## Elemental crystals: elastic constant C11 and maximum zone-centre phonon frequency without LO shift from calculations

Each row is one of 7 elemental crystals, and the columns give the elastic constant C11 and maximum zone-centre phonon frequency without LO shift. The numbers are calculated, using PET-OMAD-S as implemented in UPET.

| crystal | C11 (GPa) | max. phonon at Γ, no LO shift (cm⁻¹) |
|---|---|---|
| C (P6_3/mmc) | 1122 | 1280.88 |
| Ru (hcp) | 583 | 254.33 |
| Au (P6_3/mmc) | 198 | 145.14 |
| Ag (P6_3/mmc) | 177 | 176.05 |
| Ti (hcp) | 175 | 227.71 |
| Sc (hcp) | 82 | 189.99 |
| Bi (R-3m) | 62 | 91.35 |

The elastic constant C11 is highest for C (1122 GPa) and lowest for Bi (62 GPa). Roughly speaking, the crystals that have the higher elastic constant C11 are also the ones with the higher maximum zone-centre phonon frequency without LO shift, though there are exceptions. Au and Ti go against the trend. Au has the higher elastic constant C11 of the two (198 GPa versus 175 GPa), but its maximum zone-centre phonon frequency without LO shift of 145.14 cm⁻¹ is lower than the 227.71 cm⁻¹ we get for Ti.